This table brings together 13 crystals of space group P31m and reports their lattice parameter a, shear modulus and bulk modulus, which we compute with Stillinger-Weber in LAMMPS 22 Jul 2025. Some of these crystals exist only on paper, and calculations of this kind do not show whether all of them can be made.

<table>
<tr><th>crystal</th><th>a (Å)</th><th>shear modulus (GPa)</th><th>bulk modulus (GPa)</th></tr>
<tr><td>Cd6Te3SeS2</td><td>7.561</td><td>26</td><td>48</td></tr>
<tr><td>Hg6Te3SeS2</td><td>7.560</td><td>16</td><td>49</td></tr>
<tr><td>Zn3Hg3Te5Se</td><td>7.567</td><td>17</td><td>50</td></tr>
<tr><td>ZnHg8Te6S3</td><td>7.586</td><td>17</td><td>51</td></tr>
<tr><td>CdHg5Se6</td><td>7.444</td><td>21</td><td>52</td></tr>
<tr><td>Zn3CdHg2Te3Se3</td><td>7.338</td><td>21</td><td>56</td></tr>
<tr><td>Zn3Hg3TeSe5</td><td>7.275</td><td>24</td><td>59</td></tr>
<tr><td>Zn3Hg3Te2Se3S</td><td>7.307</td><td>24</td><td>61</td></tr>
<tr><td>Hg3SeS2</td><td>7.262</td><td>22</td><td>62</td></tr>
<tr><td>ZnCd5SeS5</td><td>7.106</td><td>40</td><td>64</td></tr>
<tr><td>Zn2Cd2TeSe2S</td><td>7.234</td><td>32</td><td>65</td></tr>
<tr><td>Zn5CdTe3Se3</td><td>7.272</td><td>30</td><td>68</td></tr>
<tr><td>Zn6Te3SeS2</td><td>7.127</td><td>35</td><td>89</td></tr>
</table>

- The table shows a tendency for the lattice parameter a to decrease as the shear modulus increases.
- One exception involves Cd6Te3SeS2 and Zn3CdHg2Te3Se3. Although Cd6Te3SeS2 has the higher shear modulus, with 26 GPa against 21 GPa, its lattice parameter a of 7.561 Å is larger than that of Zn3CdHg2Te3Se3, 7.338 Å.
- The 8 crystals that contain mercury have a mean shear modulus of 20 GPa, the others one of 33 GPa.
- At the top of the range in shear modulus stands ZnCd5SeS5 with 40 GPa. At the bottom stands Hg6Te3SeS2 with 16 GPa.